### Calculated Fermi velocity and density of states near the Fermi level of crystals of two elements

Calculations with TPSS in VASP have given us the Fermi velocity and density of states near the Fermi level of 8 crystals of two elements, which are set out in the table below. We took the crystal structures as relaxed earlier with PBE. The column for mean atomic mass is derived from the formulas alone and required no calculation.

| crystal | structure | mean Fermi velocity (×10⁵ m/s) | DOS within 0.2 eV of the Fermi level (states/eV per atom) | mean atomic mass (u) |
|---|---|---|---|---|
| HfTi3 | Pmmm | 2.693 | 1.6 | 81 |
| VNi2 | Immm | 3.367 | 0.9 | 56 |
| WN | wurtzite | 3.464 | 0.7 | 99 |
| WN | C2/m | 3.981 | 0.2 | 99 |
| NbW | R-3m | 4.757 | 1.2 | 138 |
| NbW | P2_1/m | 6.119 | 0.7 | 138 |
| WMo | Cmmm | 7.688 | 0.5 | 140 |
| NbW | CsCl type | 7.784 | 0.6 | 138 |

Among these crystals, NbW (CsCl type) has the highest Fermi velocity, at 7.784 ×10⁵ m/s, while HfTi3 has the lowest, at 2.693 ×10⁵ m/s. On the whole, crystals with a higher Fermi velocity also tend to have a higher mean atomic mass, although the trend is not without exceptions. The comparison between VNi2 and HfTi3 runs the other way. Although the Fermi velocity of VNi2 is higher, at 3.367 ×10⁵ m/s against 2.693 ×10⁵ m/s, its mean atomic mass is lower, at 56 u against 81 u. On average, the Fermi velocity is 6.220 ×10⁵ m/s among the 3 crystals that contain niobium, compared with 4.239 ×10⁵ m/s among the rest of the table.